For 9 crystals that contain aluminium I calculated the band gaps with RPBE, using GPAW. The results are in the table. Before these calculations I had relaxed all crystal structures with PBE. The mean atomic mass needs no calculation beyond the formula itself.

```
crystal,structure,mean atomic mass (u),band gap (eV)
AlGaB2N4,P3m1,21.8,3.606
ScAlGaInN4,Cm,39.1,1.889
Mg2TaAlO6,Fm-3m,35.3,1.752
Al5InN6,P3m1,27.8,1.411
AlIn3O6,Cm,46.7,1.044
AlGa2As3,P6_3mc,65.2,0.663
TiAl2Ru2W,Imm2,81.3,0.000
Al7Ir3WMo,P312,87.1,0.000
Al2CuAg,Cm,56.3,0.000
```

The 3 crystals that contain nitrogen have a mean band gap of 2.302 eV, the others one of 0.577 eV. As a rule in this table, a larger band gap goes together with a lower mean atomic mass. One pair that does not fit is ScAlGaInN4 (band gap 1.889 eV, mean atomic mass 39.1 u) and Al5InN6 (band gap 1.411 eV, mean atomic mass 27.8 u). The band gap of ScAlGaInN4 is larger, and still its mean atomic mass is higher.

Calculations of this kind leave open whether all these crystals can be made. Some of them exist only on paper.